The table below gives density and lattice parameter a for 9 crystals of the NiAs type, calculated with GFN1-xTB using tblite 0.8.0. The column with the mean atomic mass was not calculated. It is simply worked out from the chemical formula.

```
crystal  density (g/cm³)   a (Å)  mean atomic mass (u)
VN                   6.7  2.6861                  32.5
BeTe                 6.4  3.6771                  68.3
GeC                  6.3  3.1161                  42.3
GaAs                 6.1  3.7327                  72.3
InP                  5.9  3.7778                  72.9
VC                   5.9  2.8794                  31.5
TiN                  5.3  2.8933                  30.9
BeSe                 4.8  3.5314                  44.0
BN                   3.7  2.5265                  12.4
```

InP has the largest lattice parameter a in the table, at 3.7778 Å. The smallest lattice parameter a belongs to BN, at 2.5265 Å. As a rule, the lattice parameter a is larger where the mean atomic mass is higher. This is a tendency, not a strict law. VN and TiN go against this tendency. VN has the higher mean atomic mass of the two (32.5 u against 30.9 u), yet its lattice parameter a (2.6861 Å) is smaller than that of TiN (2.8933 Å).